**Volume per atom, effective hole mass and density of crystals that contain bismuth**

I calculated the volume per atom, effective hole mass and density of 6 crystals that contain bismuth with LDA in SIESTA 5.4.2, and the table below lists the results.

| crystal | structure | volume per atom (Å³) | hole mass (mₑ) | density (g/cm³) |
|---|---|---|---|---|
| Ba3Na3BiP2 | P-6 | 29.42 | 0.202 | 4.7 |
| Bi3SbBr4O4 | I4mm | 19.56 | 2.857 | 8.0 |
| InBiSe3 | R3m | 26.17 | 0.323 | 7.1 |
| YBi3Cl12 | Im-3m | 37.49 | 0.230 | 3.2 |
| ScBiSb2Te6 | Pm | 31.09 | 0.102 | 6.7 |
| GeBiSbSe4 | R3m | 25.44 | 0.246 | 6.7 |

The density ranges from 3.2 g/cm³ for YBi3Cl12 to 8.0 g/cm³ for Bi3SbBr4O4. I see the volume per atom and the density moving in opposite directions in most cases: a crystal with a larger volume per atom usually has a lower density. An exception I find is InBiSe3, whose volume per atom (26.17 Å³) is larger than that of GeBiSbSe4 (25.44 Å³) while its density (7.1 g/cm³) is higher than that of GeBiSbSe4 (6.7 g/cm³). Although the atoms of InBiSe3 take up more room than those of GeBiSbSe4, InBiSe3 is the denser crystal. Its mean atomic mass, 112.1 u, is high enough compared with 102.8 u to outweigh the extra volume. I get a mean density of 7.1 g/cm³ for the 3 crystals that contain antimony and 5.0 g/cm³ for the remaining ones.

With LDA, volumes usually come out slightly smaller than measured, which makes the densities slightly too high.